## Table of density and lattice parameter a for crystals of space group P-3m1 that contain palladium

The table below lists the density and lattice parameter a I have calculated so far for 6 crystals of space group P-3m1 that contain palladium, using MEAM in LAMMPS. I list the mean atomic mass for reference. It comes from the chemical formula, not from the calculations.

| crystal | density (g/cm³) | mean atomic mass (u) | a (Å) |
|---|---|---|---|
| Co6Pd | 9.32 | 65.72 | 2.570 |
| Co3Pd | 9.67 | 70.80 | 2.604 |
| Ni2Pd | 9.93 | 74.60 | 2.622 |
| NiPd | 10.45 | 82.56 | 2.654 |
| CoPd | 10.53 | 82.68 | 2.671 |
| NiPd5 | 11.50 | 98.47 | 2.725 |

Of the crystals in the table, NiPd5 has the largest lattice parameter a (2.725 Å) and Co6Pd the smallest lattice parameter a (2.570 Å). The order by lattice parameter a matches the order by mean atomic mass exactly for all crystals in the table. Averaged over the 3 crystals that contain nickel, the lattice parameter a is 2.667 Å. For the rest it is 2.615 Å.